The following table presents calculated values of the lattice parameter a, maximum zone-centre phonon frequency without LO shift and minimum optical phonon frequency for 11 crystals of space group I-42m that contain bismuth. The calculations were performed in MACE 0.3.16 with MACE-MPA-0. Unlike the other columns, the mean atomic mass is not calculated but is determined by the formula alone.

```json
[
  {"crystal": "In2CdGeBi4", "a (Å)": 6.7457, "mean atomic mass (u)": 156, "max. phonon at Γ, no LO shift (cm⁻¹)": 160.19, "min. optical phonon at Γ (cm⁻¹)": 19.7},
  {"crystal": "GaAg2BiS4", "a (Å)": 5.9612, "mean atomic mass (u)": 78, "max. phonon at Γ, no LO shift (cm⁻¹)": 293.30, "min. optical phonon at Γ (cm⁻¹)": 38.0},
  {"crystal": "KPb2BiO6", "a (Å)": 5.9315, "mean atomic mass (u)": 76, "max. phonon at Γ, no LO shift (cm⁻¹)": 600.87, "min. optical phonon at Γ (cm⁻¹)": -183.7},
  {"crystal": "KZr2BiO6", "a (Å)": 5.7971, "mean atomic mass (u)": 53, "max. phonon at Γ, no LO shift (cm⁻¹)": 734.43, "min. optical phonon at Γ (cm⁻¹)": -134.9},
  {"crystal": "KHf2BiO6", "a (Å)": 5.7421, "mean atomic mass (u)": 70, "max. phonon at Γ, no LO shift (cm⁻¹)": 748.36, "min. optical phonon at Γ (cm⁻¹)": -123.3},
  {"crystal": "LaSc2BiO6", "a (Å)": 5.7367, "mean atomic mass (u)": 53, "max. phonon at Γ, no LO shift (cm⁻¹)": 718.01, "min. optical phonon at Γ (cm⁻¹)": -184.8},
  {"crystal": "LiHf2BiO6", "a (Å)": 5.6734, "mean atomic mass (u)": 67, "max. phonon at Γ, no LO shift (cm⁻¹)": 798.71, "min. optical phonon at Γ (cm⁻¹)": -220.7},
  {"crystal": "Cu3BiO4", "a (Å)": 5.4517, "mean atomic mass (u)": 58, "max. phonon at Γ, no LO shift (cm⁻¹)": 463.12, "min. optical phonon at Γ (cm⁻¹)": -83.2},
  {"crystal": "LaAl2BiO6", "a (Å)": 5.3864, "mean atomic mass (u)": 50, "max. phonon at Γ, no LO shift (cm⁻¹)": 711.25, "min. optical phonon at Γ (cm⁻¹)": -120.3},
  {"crystal": "KGe2BiO6", "a (Å)": 5.3799, "mean atomic mass (u)": 49, "max. phonon at Γ, no LO shift (cm⁻¹)": 655.00, "min. optical phonon at Γ (cm⁻¹)": -155.1},
  {"crystal": "ScAl2BiO6", "a (Å)": 5.2680, "mean atomic mass (u)": 40, "max. phonon at Γ, no LO shift (cm⁻¹)": 751.33, "min. optical phonon at Γ (cm⁻¹)": -236.5}
]
```

On the whole, the mean atomic mass is higher where the lattice parameter a is larger. The tendency does not hold for KZr2BiO6 and LiHf2BiO6. The lattice parameter a is 5.7971 Å for KZr2BiO6 and 5.6734 Å for LiHf2BiO6, but the mean atomic mass of KZr2BiO6, 53 u, is lower than the 67 u of LiHf2BiO6. The largest lattice parameter a in the table belongs to In2CdGeBi4, at 6.7457 Å, while the smallest is that of ScAl2BiO6, at 5.2680 Å. In the table of phonon frequencies, negative values denote imaginary frequencies. Their presence indicates that the structure is not stable in this form.